**Crystals of space group Pm compared by Poisson's ratio, lattice parameter b and minimum direct gap**

We calculated the Poisson's ratio, lattice parameter b and minimum direct gap of 7 crystals of space group Pm with PBEsol, using Quantum ESPRESSO 7.5, and collect the values below.

```
crystal    Poisson's ratio  b (Å)  minimum direct gap (eV)
Zn4TeSe2S             0.31   4.00                      0.7
Zn3CdSeS3             0.33   3.90                      1.5
Hf5GeN8               0.35   3.48                      1.3
ScAlIn2N4             0.33   3.38                      1.0
Al4PN3                0.27   3.28                      0.5
MgBe3O4               0.29   2.83                      5.5
B4PN3                 0.15   2.71                      1.5
```

No crystal in the table exceeds the Poisson's ratio of Hf5GeN8, and none falls below that of B4PN3. As the lattice parameter b grows, the Poisson's ratio tends to grow with it, though not in every case. Zn4TeSe2S and Hf5GeN8 go against this tendency. Zn4TeSe2S has the larger lattice parameter b (4.00 Å against 3.48 Å), yet its Poisson's ratio, 0.31, is lower than that of Hf5GeN8, 0.35.